# Computed effective electron mass, band gap and effective hole mass of crystals that contain yttrium

The following table presents the effective electron mass, band gap and effective hole mass of 10 crystals that contain yttrium, as calculated with PBEsol using VASP. The calculations rest on crystal structures obtained beforehand by relaxation with PBE. The mean atomic mass given in the table is not a result of the calculations. It follows directly from the chemical formula.

```
crystal            electron mass (mₑ)  mean atomic mass (u)  band gap (eV)  hole mass (mₑ)
YAl3B2N6 (P3m1)                  1.49                    23            2.3            0.76
Y2ZrHgO6 (P2_1/c)                1.09                    57            2.3            1.54
LuYSe2F2 (R-3m)                  0.51                    77            1.8            0.41
LaYAl2O6 (P4/mmm)                0.50                    38            3.0            1.31
Y2ScAlO6 (Fm-3m)                 0.49                    35            2.5            0.82
YGaO3 (R3c)                      0.43                    41            3.3            2.75
YSc2InN4 (R3m)                   0.41                    44            0.7            0.41
Y2GaN3 (P-3m1)                   0.33                    48            0.9            0.52
YAl2InO6 (R32)                   0.33                    35            2.2            0.73
YAlGa4N6 (Cm)                    0.21                    40            1.9            1.49
```

Of all the entries, YGaO3 shows the largest band gap (3.3 eV), while YSc2InN4 shows the smallest band gap (0.7 eV). A larger effective hole mass is, for the most part, accompanied by a larger band gap. YAlGa4N6 and YAl3B2N6 do not follow the tendency. The effective hole mass is 1.49 mₑ for YAlGa4N6 and 0.76 mₑ for YAl3B2N6, so larger for YAlGa4N6, while the band gap of YAlGa4N6 (1.9 eV) is smaller than that of YAl3B2N6 (2.3 eV). A further exception is found for Y2ZrHgO6 and LaYAl2O6: Y2ZrHgO6 has the larger effective hole mass of the two (1.54 mₑ against 1.31 mₑ), yet its band gap of 2.3 eV is smaller than that of LaYAl2O6 (3.0 eV). The 5 crystals that contain oxygen have a mean band gap of 2.7 eV, while the remaining crystals have a mean of 1.5 eV.